# Computed maximum zone-centre phonon frequency without LO shift and minimum optical phonon frequency for crystals that contain niobium

This table gives calculated maximum zone-centre phonon frequency without LO shift and minimum optical phonon frequency for 10 crystals that contain niobium. The calculations used PET-OMat-S and were run in UPET.

```
crystal                    max. phonon at Γ, no LO shift (cm⁻¹)  min. optical phonon at Γ (cm⁻¹)
TaNbCrC3 (Imm2)                                           676.0                               97
NbFeSn2O6 (Amm2)                                          690.3                               73
Zr2HfNbSi4 (Pmm2)                                         372.8                              -40
Ti2NbNiSi8 (Pmm2)                                         440.3                              -79
HfNbVO6 (Cm)                                              773.1                              -89
TaNbSi2 (Immm)                                            378.2                              -96
Hf2NbGeO8 (Pmm2)                                          688.4                              -96
Nb6MoN7 (R-3m)                                            524.1                             -124
NbAlSn2O6 (P4/mmm)                                        694.0                             -158
AgNbO3 (cubic perovskite)                                 472.0                             -197
```

A trend linking the minimum optical phonon frequency to the maximum zone-centre phonon frequency without LO shift cannot be discerned among these values. At 97 cm⁻¹, TaNbCrC3 has the highest minimum optical phonon frequency in the table, and AgNbO3, at -197 cm⁻¹, has the lowest. By convention, imaginary phonon frequencies are listed in the table as negative numbers. A structure with such a frequency is not stable in this form.